**Values of change in volume per atom and gap between filled and empty levels in point defects in crystals that contain tantalum**

The table lists the change in volume per atom and gap between filled and empty levels of 14 point defects in crystals that contain tantalum, calculated with PBEsol in the unnamed code.

```
crystal     crystal structure                      defect  change in volume (%)  gap between filled and empty levels (eV)
K2TaSbO6               P4/mmm                     3.33% N                  0.54                                     0.226
Ba3SrTa2O9             P6_3/m   F-doped, cell of 30 atoms                 -0.49                                     0.000
TaAs                   I4_1md   W-doped, cell of 36 atoms                 -0.47                                     0.000
Ta2O5                    Pmmn                     2.5% Si                  1.27                                     0.277
TaNbAl2O8                  Cm  Cd-doped, cell of 36 atoms                  3.88                                     0.247
TaNbO5                     Pm   H-doped, cell of 28 atoms                 -0.55                                     0.000
TaGa2SbO8                Cmmm  Sn-doped, cell of 48 atoms                  1.79                                     0.000
SrTaNO2                  C2/m   Y-doped, cell of 40 atoms                 -0.99                                     0.000
Ca2Ta2O7                Fd-3m  Se-doped, cell of 44 atoms                  3.42                                     1.736
ScTaO4                   P2/c  Pb-doped, cell of 24 atoms                  3.69                                     0.000
YTaO4                    P2/c  Sc-doped, cell of 24 atoms                 -1.43                                     4.006
LiTaO3                    R3c  Ag-doped, cell of 70 atoms                 -0.31                                     1.107
Li5TaO5                  C2/m  Nb-doped, cell of 66 atoms                 -0.06                                     3.546
Y3TaO7                   Cmcm  La-doped, cell of 44 atoms                  1.07                                     3.573
```

Across the table, the change in volume per atom and the gap between filled and empty levels vary without a recognizable connection.